Using VASP with r2SCAN, I obtained the Poisson's ratio and heat capacity at 300 K of 14 crystals that contain zirconium, listed in the table below. Note on the mean atomic mass: it follows from the formula and does not depend on the calculations.

| crystal | Poisson's ratio | mean atomic mass (u) | isobaric heat capacity at 300 K (J/(K·mol of atoms)) |
|---|---|---|---|
| ZrSe (WC type) | 0.2426 | 85.1 | 23.7 |
| ZrPdSi (Pnma) | 0.2604 | 75.2 | 22.9 |
| ZrPtSi (Pnma) | 0.2661 | 104.8 | 22.9 |
| ZrNiSi (Pnma) | 0.2427 | 59.3 | 22.7 |
| ZrS2 (Fd-3m) | 0.2241 | 51.8 | 22.7 |
| ZrMoSi (Pnma) | 0.2599 | 71.8 | 22.6 |
| ZrSi (Cmcm) | 0.2337 | 59.7 | 22.3 |
| Ba2ZrTiO6 (Fm-3m) | 0.2409 | 51.0 | 20.9 |
| Zr3HfO8 (I-42m) | 0.3394 | 48.3 | 19.3 |
| ZrO2 (P4_2/nmc) | 0.3305 | 41.1 | 19.2 |
| ZrO2 (P2_1/c) | 0.2886 | 41.1 | 18.9 |
| ZrAl2B6 (R-3m) | 0.2390 | 23.3 | 16.8 |
| Zr2AlB6 (R-3m) | 0.1665 | 30.5 | 16.4 |
| ZrB2 (P6/mmm) | 0.1308 | 37.6 | 16.2 |

The lowest heat capacity at 300 K in this set is that of ZrB2 (16.2 J/(K·mol of atoms)), and the highest is that of ZrSe (23.7 J/(K·mol of atoms)). Looking at the mean atomic masses and heat capacities at 300 K together, a higher mean atomic mass is mostly accompanied by a higher heat capacity at 300 K. For ZrSi and ZrS2, the trend is reversed: ZrSi has the higher mean atomic mass of the two (59.7 u and 51.8 u), but the heat capacity at 300 K of ZrSi (22.3 J/(K·mol of atoms)) is lower than that of ZrS2 (22.7 J/(K·mol of atoms)). A similar departure occurs for ZrB2 relative to ZrAl2B6: the mean atomic mass is higher for ZrB2 (37.6 u versus 23.3 u), but the heat capacity at 300 K is lower for ZrB2 (16.2 J/(K·mol of atoms) versus 16.8 J/(K·mol of atoms)). Averaged over the 3 crystals that contain boron, the heat capacity at 300 K is 16.5 J/(K·mol of atoms). For the remaining crystals, the mean is 21.6 J/(K·mol of atoms).